**Fermi velocity, volume per atom and maximum zone-centre phonon frequency without LO shift of crystals that contain cadmium**

Calculations with LDA in VASP 6.6.1 gave Fermi velocity, volume per atom and maximum zone-centre phonon frequency without LO shift for 15 crystals that contain cadmium. The results are listed below.

| crystal | structure | mean Fermi velocity (×10⁵ m/s) | volume per atom (Å³) | max. phonon at Γ, no LO shift (cm⁻¹) |
|---|---|---|---|---|
| CdAg | CsCl type | 14.773 | 17.486 | 145.9 |
| In2Cd | antifluorite | 13.353 | 25.362 | 125.6 |
| Mg2CdCu | Heusler | 12.282 | 16.916 | 249.3 |
| Al2Cd | CdI2 type | 12.256 | 17.670 | 268.9 |
| Cd2Ge | antifluorite | 9.728 | 21.993 | 135.2 |
| Cd2Si | antifluorite | 9.636 | 20.889 | 199.6 |
| CdAgSb | half-Heusler | 9.446 | 22.739 | 138.8 |
| Li2CdPd | Heusler | 9.206 | 13.887 | 425.5 |
| CdHgSb | half-Heusler | 8.799 | 25.864 | 100.5 |
| Li3Cd | Fm-3m | 7.791 | 16.545 | 368.4 |
| CdTe | rock salt | 6.109 | 26.267 | 91.1 |
| MgCdTe2 | P4/mmm | 4.478 | 25.829 | 165.3 |
| YCd | CsCl type | 2.788 | 24.233 | 131.9 |
| CdSnN2 | R3m | 1.906 | 15.332 | 657.5 |
| TmCd | CsCl type | 0.719 | 24.067 | 114.3 |

A larger volume per atom mostly goes with a lower maximum zone-centre phonon frequency without LO shift. MgCdTe2 and Cd2Ge break the trend. The volume per atom is larger for MgCdTe2 (25.829 Å³) than for Cd2Ge (21.993 Å³). The maximum zone-centre phonon frequency without LO shift is higher for MgCdTe2 (165.3 cm⁻¹) than for Cd2Ge (135.2 cm⁻¹). CdSnN2 has the highest maximum zone-centre phonon frequency without LO shift in the table, 657.5 cm⁻¹. The lowest maximum zone-centre phonon frequency without LO shift belongs to CdTe, with 91.1 cm⁻¹.